Table: lattice parameter a, lattice parameter b and band gap of crystals of space group Pm that contain phosphorus

For 8 crystals of space group Pm that contain phosphorus, the lattice parameter a, lattice parameter b and band gap were calculated with SCAN in VASP. The results are given below.

| crystal | a (Å) | b (Å) | band gap (eV) |
|---|---|---|---|
| Al3GaP4 | 6.34 | 3.8603 | 1.918 |
| Al2GaInP4 | 6.46 | 3.9281 | 1.596 |
| AlGaIn2P4 | 6.57 | 3.9854 | 1.494 |
| AlGaIn2As2P2 | 6.67 | 4.0498 | 0.659 |
| Al4SbAs2P | 7.04 | 4.0602 | 0.867 |
| GaIn3P4 | 6.70 | 4.0713 | 0.999 |
| Al2GaIn5Sb2P6 | 7.19 | 4.1487 | 0.000 |
| GaIn3As3P | 6.88 | 4.1923 | 0.248 |

Al3GaP4 shows the largest band gap in the table (1.918 eV). The smallest band gap belongs to Al2GaIn5Sb2P6 (0.000 eV). Crystals with a larger band gap tend to have a smaller lattice parameter a, though not without exception. Compare Al4SbAs2P and AlGaIn2As2P2: the band gap is 0.867 eV for Al4SbAs2P and 0.659 eV for AlGaIn2As2P2, so Al4SbAs2P has the larger band gap. Its lattice parameter a is nevertheless larger, at 7.04 Å against 6.67 Å. The 3 crystals that contain arsenic have a mean band gap of 0.591 eV, against 1.201 eV for the others. Calculations of this kind do not show whether all of these crystals can be made. Some of them exist only on paper.